Calculations with PBEsol in SIESTA 5.4.2 give the density of states near the Fermi level and volume per atom for the 11 crystals that contain antimony in the table below.

```
crystal,DOS within 0.2 eV of the Fermi level (states/eV per atom),volume per atom (Å³)
InBSb2 (P3m1),0.235,25.956
Zn3Pt3SnSb (Pmm2),0.256,16.559
LaPdSb2 (P4/nmm),0.652,24.976
CoPdSbAs (Pmm2),0.607,16.923
La2Sb (I4/mmm),1.372,31.930
AlSb (P4/mmm),0.525,22.139
AlIn3Sb2N2 (Cmm2),0.267,22.145
Al2In2Sb3As (Imm2),0.497,24.646
SnSb (CsCl type),0.577,26.919
In4Bi3Sb (I4mm),0.271,29.083
TiSb (NiAs type),0.921,21.658
```

In this table, the density of states near the Fermi level and the volume per atom show no clear relation to each other. A similar density of states near the Fermi level does not guarantee a similar volume per atom. AlIn3Sb2N2 has 0.267 states/eV per atom and In4Bi3Sb has 0.271 states/eV per atom, but their volumes per atom are 22.145 Å³ and 29.083 Å³.